Density and volume per atom of crystals that contain antimony

This table holds density and volume per atom for 6 crystals that contain antimony. The values come from HSE06 calculations run in the unnamed code. Mean atomic masses are listed for reference. They follow from the formula alone.

```
crystal             density (g/cm³)  mean atomic mass (u)  volume per atom (Å³)
In2BiSb (P-4m2)               6.307                   140                 36.88
YSb (rock salt)               5.907                   105                 29.61
Ga4Sb3N (Pm)                  5.765                    82                 23.70
InSb (zinc blende)            5.569                   118                 35.27
Mg3Sb2 (P-3m1)                3.989                    63                 26.34
Al4SbP3 (P-4m2)               2.972                    40                 22.53
```

The mean atomic mass and the density tend to rise together: a higher mean atomic mass usually comes with a higher density. An exception appears with InSb (mean atomic mass 118 u, density 5.569 g/cm³) and YSb (mean atomic mass 105 u, density 5.907 g/cm³): the crystal with the higher mean atomic mass, InSb, has the lower density. InSb has heavier atoms than YSb, yet it is less dense. Each atom takes up 35.27 Å³, against 29.61 Å³ for YSb, and that accounts for the difference. In2BiSb tops the table in density with 6.307 g/cm³, while Al4SbP3 comes last with 2.972 g/cm³.